# Electron affinity and minimum direct gap of single layers from calculation

All values of electron affinity and minimum direct gap in the table refer to 15 single layers and were computed with GPAW 26.7.0 at the LDA level. The geometries were taken from earlier relaxations performed with r2SCAN+D3(BJ).

\begin{tabular}{lrr}
\hline
crystal & electron affinity (eV) & minimum direct gap (eV) \\
\hline
Bi2S3 & 5.612 & 1.4 \\
ZrHfSn2S8 & 5.593 & 1.4 \\
Zr2Hf3S10 & 5.559 & 1.0 \\
TiS3 & 5.380 & 0.2 \\
Zr2HfSe6 & 5.344 & 1.1 \\
ZrIN & 4.838 & 1.3 \\
MoS2 & 4.559 & 1.7 \\
ZrPbBr6 & 4.508 & 2.6 \\
WMoS4 & 4.383 & 1.8 \\
W2MoS6 & 4.370 & 1.7 \\
Cu2WS4 & 4.315 & 2.0 \\
As2S3 & 3.939 & 2.3 \\
MgI2 & 2.895 & 4.1 \\
MgH2O2 & 1.319 & 3.3 \\
CaH2O2 & 0.670 & 4.5 \\
\hline
\end{tabular}

In general, a larger electron affinity goes along with a smaller minimum direct gap in this set. Not all pairs follow the trend. For Bi2S3, the electron affinity is larger than for TiS3 (5.612 eV against 5.380 eV), while the minimum direct gap of Bi2S3 (1.4 eV) is larger than that of TiS3 (0.2 eV).